Set: 8 films that contain zirconium. Quantities: density of states near the Fermi level and work function. Source: PW91 calculations in GPAW. The crystal structures were relaxed beforehand with PBE.

\begin{tabular}{lrrrr}
\hline
crystal & crystal structure & film & DOS within 0.2 eV of the Fermi level (states/eV per atom) & work function (eV) \\
\hline
ZrTiSi4(001) & – & 9 Å, Zr at the surface & 0.6 & 3.5 \\
ZrHfCo4Si4(010) & C2/m & 7.5 Å & 1.1 & 4.6 \\
ZrTiC2(001) & – & 9 Å, Zr at the surface & 0.2 & 3.6 \\
ZrTa2C3(110) & – & 10 Å, Zr at the surface & 0.3 & 3.0 \\
ZrNi(001) & Cmcm & 12.2 Å & 0.8 & 3.9 \\
ZrTiSi2(010) & Pmn2\_1 & 20.3 Å & 0.5 & 2.7 \\
ZrCdCu2(110) & Heusler & 4.5 Å & 0.8 & 4.1 \\
ZrHfZn2(110) & P4mm & 8.7 Å & 0.9 & 3.9 \\
\hline
\end{tabular}

A larger work function usually goes with a higher density of states near the Fermi level in this table. Compare ZrTiC2(001) and ZrTiSi2(010). ZrTiC2(001) has the larger work function, 3.6 eV against 2.7 eV. Its density of states near the Fermi level, 0.2 states/eV per atom, is still lower than the 0.5 states/eV per atom of ZrTiSi2(010).